Here we look at 8 crystals that contain selenium. Their band gap and effective hole mass were calculated with r2SCAN, using the unnamed plane-wave code, and are given in the table.

```
crystal,band gap (eV),hole mass (mₑ)
AlInSe2 (Pmmn),0.35,0.2
Mg2Hg2TeSe2S (Pm),0.43,0.2
ZnInAsSe (R3m),0.61,0.1
MgCd5Te4Se2 (P3m1),0.91,0.3
Ca3GeSe4 (Pmmm),1.56,0.4
Mg3Zn2HgSe2S4 (Cm),1.79,0.5
ZnAl4As4Se (R3m),1.84,0.3
MgGa2Se4 (I-4),2.48,0.9
```

Most of the time, the crystals whose effective hole mass is larger are also the ones whose band gap is larger. AlInSe2 and ZnInAsSe depart from this pattern. The effective hole mass is larger for AlInSe2 (0.2 mₑ) than for ZnInAsSe (0.1 mₑ), yet the band gap of AlInSe2, at 0.35 eV, is smaller than the 0.61 eV found for ZnInAsSe. Of all the crystals in the table, MgGa2Se4 has the largest band gap (2.48 eV) and AlInSe2 the smallest (0.35 eV).